Table of effective electron mass and band gap for crystals of space group Pmm2

Listed in this table are 9 crystals of space group Pmm2, together with their effective electron mass and band gap. All values were calculated with r2SCAN+rVV10 using VASP. Before these calculations, the structures were relaxed with a different method, PBE.

| crystal | electron mass (mₑ) | band gap (eV) |
|---|---|---|
| KHf2BiO6 | 1.211 | 3.602 |
| Ba3ZrTi2O9 | 0.828 | 2.504 |
| BaSrZr2O6 | 0.613 | 3.709 |
| CdPb3Te3S | 0.447 | 0.570 |
| KSn2BiO6 | 0.312 | 1.598 |
| Mg3CdTe3S | 0.206 | 1.871 |
| CdHgPCl | 0.199 | 1.174 |
| AlGaInN3 | 0.169 | 1.383 |
| Zn3CdTe3S | 0.117 | 0.929 |

The values of band gap lie between 0.570 eV, found for CdPb3Te3S, and 3.709 eV, found for BaSrZr2O6. Taken as a whole, the table shows a larger band gap for crystals whose effective electron mass is larger. The tendency does not hold for CdPb3Te3S and AlGaInN3. With an effective electron mass of 0.447 mₑ, CdPb3Te3S lies above AlGaInN3 at 0.169 mₑ, yet the band gap of CdPb3Te3S is smaller, with 0.570 eV against 1.383 eV.